Calculated minimum optical phonon frequency, elastic constant C12 and longitudinal speed of sound for crystals that contain gallium

Listed are 12 crystals that contain gallium with their minimum optical phonon frequency, elastic constant C12 and longitudinal speed of sound, all calculated with PET-OMat-S as implemented in UPET 0.3.1.

```
crystal	min. optical phonon at Γ (cm⁻¹)	C12 (GPa)	longitudinal speed of sound (km/s)
Ga12Mo (Im-3)	24.9	-1	1.8
GaIn2Sb3 (I-4m2)	35.9	16	3.4
Ga2InSbAs2 (I-4m2)	54.1	19	4.1
AlGa2Sb3 (I-4m2)	57.0	17	4.2
Ga2InSbN2 (I-4m2)	60.9	79	4.2
YSc3GaN5 (R3m)	63.6	120	7.7
AlGa4Co5 (P4/mmm)	79.1	153	5.6
Na2AlGaS4 (I-4)	90.6	27	4.7
Cr4GaSiC2 (P-6m2)	98.4	99	7.2
ScAlGaN3 (I4mm)	98.6	40	8.9
AlGaIrRu (P4mm)	103.8	139	5.5
Sc3Al3Ga2Ni (P-62m)	146.9	42	6.5
```

AlGa4Co5 has the highest elastic constant C12 in the table (153 GPa), and Ga12Mo has the lowest elastic constant C12 (-1 GPa). Crystals with a higher longitudinal speed of sound mostly have a higher elastic constant C12 as well, though not without exception. The tendency does not hold for ScAlGaN3 and AlGaIrRu. With a higher longitudinal speed of sound (8.9 km/s against 5.5 km/s), ScAlGaN3 still has a lower elastic constant C12 (40 GPa against 139 GPa).